We calculated the minimum direct gaps of 17 crystals that contain titanium with PBE, using CP2K 2026.2. The table collects the results. The geometries come from an earlier relaxation with r2SCAN, not from the method used for the values. The column with the mean atomic mass needs no calculation. The formula fixes it.

```
crystal	structure	minimum direct gap (eV)	mean atomic mass (u)
BaTi2PbO6	P4/mmm	1.9	53.63
LiTiSnBiO6	R3	2.2	47.85
CaLa2TiO6	R-3	3.3	46.18
TiWO5	I4mm	0.7	44.53
KTi2BiO6	Fm-3m	1.5	43.98
Sr2TiSnO6	Pmm2	2.7	43.78
ZrHfTi2O8	C222	2.2	41.12
BaCaTi2O6	P4/mmm	2.1	36.91
NaLaTi2O6	Fm-3m	1.7	35.36
HfTiSi2O8	Pmmm	1.5	34.21
HfTiSi2O8	P2	2.7	34.21
MgTi2O5	Cmcm	2.9	25.00
TiSiC2	P3m1	1.3	24.99
TiSiO4	P321	3.7	23.32
TiSiO4	C2/m	2.7	23.32
TiSi2O6	C222	4.2	22.23
MgTiAl2O6	P4/mmm	0.9	22.21
```

The minimum direct gap ranges from 0.7 eV for TiWO5 up to 4.2 eV for TiSi2O6. Between the minimum direct gap and the mean atomic mass there is no clear pattern here.